The band gaps below are computed values. We got them with GLLB-SC in GPAW, for 16 crystals of two elements. One thing to know: the crystal structures came from an earlier relaxation with PBE. Everything is calculated except the mean atomic mass. That one you read off the formula.

| crystal | structure | mean atomic mass (u) | band gap (eV) |
|---|---|---|---|
| GeSe2 | Fdd2 | 76.86 | 2.8 |
| ZnAs | Pbca | 70.15 | 0.6 |
| Ta2O5 | Pmmn | 63.13 | 4.6 |
| SrCl2 | fluorite | 52.84 | 9.2 |
| SnF2 | P4_12_12 | 52.24 | 5.3 |
| SiGe | R3m | 50.36 | 0.7 |
| SnO2 | rutile | 50.24 | 2.6 |
| GeS2 | Fdd2 | 45.58 | 4.0 |
| GeC | zinc blende | 42.32 | 2.7 |
| GaN | R-3m | 41.87 | 1.6 |
| CuF | wurtzite | 41.27 | 0.9 |
| Si7Ge | Cmm2 | 33.65 | 0.5 |
| Si11Ge | Pmm2 | 31.80 | 1.0 |
| TiO2 | rutile | 26.62 | 3.7 |
| ScF3 | Fm-3m | 25.49 | 7.1 |
| Li2O | antifluorite | 9.96 | 9.0 |

Compare the mean atomic mass with the band gap. There's no clear pattern in this table. The mean atomic mass of SrCl2 is 52.84 u. For SnF2 it's 52.24 u. Almost the same. But the band gap is 9.2 eV for one and 5.3 eV for the other.